The volume per atom and isotopically pure lattice thermal conductivity at 300 K tabulated here were calculated for 6 crystals that contain indium. The calculations used PET-OMat-S and were run in UPET.

```
crystal      structure  volume per atom (Å³)  lattice thermal conductivity at 300 K, single isotopes (W/(m K))
Al3Ga2InSb6       P3m1                31.203                                                                12
In5SbAs3P          R3m                30.324                                                                 7
InAs          wurtzite                29.692                                                                21
Al2In2BiP3        Amm2                26.305                                                                 8
Al3InAsP3         Pmm2                22.784                                                                28
InAlN2             R3m                13.247                                                                76
```

- In terms of volume per atom, Al3Ga2InSb6 (31.203 Å³) and InAlN2 (13.247 Å³) mark the two ends of the range.
- As a rule, though not without exceptions, the crystals with a larger volume per atom are those with a lower isotopically pure lattice thermal conductivity at 300 K.
- An exception is Al3Ga2InSb6 compared with In5SbAs3P: although the volume per atom of Al3Ga2InSb6 is larger (31.203 Å³ against 30.324 Å³), its isotopically pure lattice thermal conductivity at 300 K is higher (12 W/(m K) against 7 W/(m K)).